For 11 crystals of space group P6_3mc, volume per atom, density and band gap were calculated with r2SCAN in VASP and are tabulated below. Unlike the other columns, the mean atomic mass follows from the formula alone.

| crystal | volume per atom (Å³) | density (g/cm³) | band gap (eV) | mean atomic mass (u) |
|---|---|---|---|---|
| CrRuCN | 9.18 | 8.1 | 0.000 | 45 |
| WN | 10.21 | 16.1 | 0.000 | 99 |
| NbInC2 | 15.52 | 6.2 | 0.606 | 58 |
| YAgSn | 23.80 | 7.3 | 0.000 | 105 |
| NbTlC2 | 16.36 | 8.2 | 0.427 | 80 |
| Ba3GaPO7 | 17.95 | 4.8 | 3.682 | 52 |
| MgCd2Se3 | 28.01 | 4.8 | 1.583 | 81 |
| Ti2AlMoC2 | 12.38 | 5.4 | 0.000 | 40 |
| ZnS | 19.56 | 4.1 | 2.757 | 49 |
| NbGaC2 | 13.54 | 5.7 | 0.398 | 47 |
| ZrTiRe4 | 16.74 | 14.6 | 0.000 | 147 |

Where the band gap is larger, the density is usually lower. One case against the tendency is NbTlC2 versus Ti2AlMoC2: band gap 0.427 eV against 0.000 eV, but density 8.2 g/cm³ against 5.4 g/cm³, so the density of NbTlC2 is higher.